Crystals of three elements and their minimum direct gap and effective hole mass

This table covers minimum direct gap and effective hole mass for 15 crystals of three elements. The numbers come from calculations. They were run in VASP with TPSS. The geometries were not relaxed in this step. They had been relaxed with r2SCAN before. The mean atomic mass is known from the formula alone. The calculations do not produce it.

| crystal | structure | minimum direct gap (eV) | hole mass (mₑ) | mean atomic mass (u) |
|---|---|---|---|---|
| Si7GeC8 | Cm | 2.2 | 0.7 | 23 |
| ScAlO3 | C2/c | 4.1 | 0.9 | 24 |
| Mg5SeS4 | Imm2 | 3.2 | 0.8 | 33 |
| NaSbO2 | C2/c | 1.5 | 0.9 | 44 |
| HfTiO4 | R-3m | 2.0 | 0.6 | 48 |
| Al8SbAs7 | Pm | 1.4 | 0.3 | 54 |
| BaCu2O2 | I4_1/amd | 1.4 | 0.9 | 59 |
| HfSnO4 | R-3m | 3.0 | 1.1 | 60 |
| BiFeO3 | R3c | 1.1 | 3.0 | 63 |
| CsRbO2 | Imm2 | 2.3 | 2.0 | 63 |
| Ga5As4P | R3m | 0.8 | 0.1 | 68 |
| Ge4Se7S | C2 | 2.1 | 0.5 | 73 |
| Hf3SnS8 | P2 | 0.7 | 0.4 | 76 |
| Cd5Te4Se | Imm2 | 0.7 | 0.2 | 115 |
| CdPbSe2 | R-3m | 0.7 | 0.4 | 119 |

There is an inverse trend here. Where the minimum direct gap is larger, the mean atomic mass is mostly lower. HfSnO4 and NaSbO2 break this trend. HfSnO4 has the larger minimum direct gap of the two, 3.0 eV against 1.5 eV. Yet its mean atomic mass is higher: 60 u against 44 u.